Maximum shift of a host atom and gap between filled and empty levels of selenium vacancies

The table lists the maximum shift of a host atom and gap between filled and empty levels of 9 selenium vacancies, calculated with r2SCAN+rVV10 in the unnamed code.

```
crystal      crystal structure                                       defect  max. shift of a host atom (Å)  gap between filled and empty levels (eV)
Zn3Te2Se                 I-4m2                 Se vacancy, cell of 29 atoms                            0.8                                       1.9
Cd2SeS                   P-4m2                 Se vacancy, cell of 31 atoms                            0.5                                       1.9
GeSe                      Pnma                 Se vacancy, cell of 31 atoms                            0.5                                       0.8
W4Te3Se5                    Pm   Se vacancy (site 4 of 5), cell of 23 atoms                            0.1                                       0.6
W4Se7S                      Pm   Se vacancy (site 5 of 7), cell of 23 atoms                            0.1                                       0.6
GeSnTeSe                    Pm  Se vacancy (next to 3 Ge), cell of 31 atoms                            0.9                                       0.5
WSeS                    P6_3mc                 Se vacancy, cell of 23 atoms                            0.1                                       0.5
Ge4TeSe2S                   Pm   Se vacancy (site 2 of 2), cell of 31 atoms                            0.5                                       0.4
Zr4Te3Se3S2               P3m1   Se vacancy (site 3 of 3), cell of 47 atoms                            0.7                                       0.0
```

For these crystals, knowing the maximum shift of a host atom says little about the gap between filled and empty levels.